Calculated density of states near the Fermi level and maximum atomic spin moment for 8 films that contain rhodium follow. Method: PBEsol, program: GPAW 26.7.0.

| crystal | crystal structure | film | DOS within 0.2 eV of the Fermi level (states/eV per atom) | max. spin moment of an atom (μB) |
|---|---|---|---|---|
| TiMnRh2(110) | – | 8 Å, Ti at the surface | 0.749 | 3.4 |
| MgFeRh2(110) | – | 8 Å, Mg at the surface | 0.763 | 3.0 |
| FeRh(110) | CsCl type | 10.5 Å | 0.897 | 3.2 |
| VRh2Sn(100) | I4/mmm | 6.0 Å | 1.153 | 1.9 |
| Ni2Cu2Rh(001) | – | 12 Å, Rh at the surface | 1.216 | 0.6 |
| CoRh(11-20) | WC type | 9.2 Å | 1.383 | 2.0 |
| NiRh4(110) | – | 13 Å, Ni at the surface | 1.544 | 0.5 |
| NiRh2(110) | – | 8 Å, Ni at the surface | 1.694 | 0.7 |

TiMnRh2(110) has the largest maximum atomic spin moment, 3.4 μB. NiRh4(110) has the smallest, 0.5 μB. The table shows maximum atomic spin moment falling as density of states near the Fermi level rises. Crystals with a higher density of states near the Fermi level mostly have a smaller maximum atomic spin moment. An exception: FeRh(110) has a higher density of states near the Fermi level than MgFeRh2(110) (0.897 states/eV per atom, 0.763 states/eV per atom), while its maximum atomic spin moment of 3.2 μB is larger than the 3.0 μB of MgFeRh2(110). For the 3 crystals that contain nickel, the mean maximum atomic spin moment comes to 0.6 μB. The other crystals give 2.7 μB.